A table of defect formation energy, maximum atomic spin moment and gap between filled and empty levels for hydrogen vacancies

The defect formation energy, maximum atomic spin moment and gap between filled and empty levels of 10 hydrogen vacancies fill the table below. None of these numbers is measured. GPAW 26.7.0 computes them all with PBEsol.

```
crystal    crystal structure                                                                defect  defect formation energy (eV)  max. spin moment of an atom (μB)  gap between filled and empty levels (eV)
CsRb3H4                Pm-3m                   H vacancy (next to 2 Cs and 4 Rb), cell of 31 atoms                           0.9                              0.01                                       0.0
LiSrH3      cubic perovskite                                           H vacancy, cell of 39 atoms                           1.3                              0.03                                       0.0
NaAs3H2O9                P-1                             H vacancy (site 2 of 2), cell of 29 atoms                           3.4                              0.29                                       0.1
BaHCl                 P4/nmm                                           H vacancy, cell of 23 atoms                           1.2                              0.03                                       0.2
RbH                rock salt                                           H vacancy, cell of 31 atoms                           0.9                              0.01                                       0.3
Sr2MgH6                P-3m1                                           H vacancy, cell of 26 atoms                           1.3                              0.04                                       0.4
AlH3                    Pnnm                             H vacancy (site 2 of 4), cell of 47 atoms                           1.4                              0.09                                       0.6
LiH                     R-3m  H vacancy, −2.4% biaxial strain in the (111) plane, cell of 53 atoms                           1.5                              0.03                                       0.7
Sr2H2BrCl               P4mm                                           H vacancy, cell of 23 atoms                           1.4                              0.04                                       0.7
NaH                rock salt                                           H vacancy, cell of 53 atoms                           1.2                              0.02                                       1.0
```

Crystals with a larger maximum atomic spin moment mostly have a higher defect formation energy as well. Compare the H vacancy in Sr2MgH6 with the H vacancy in LiH. The maximum atomic spin moment is larger for the H vacancy in Sr2MgH6, 0.04 μB against 0.03 μB, and still the defect formation energy of the H vacancy in Sr2MgH6 is lower: 1.3 eV against 1.5 eV.

The defects carry no charge. Their energies treat atoms as exchanged with the pure elements.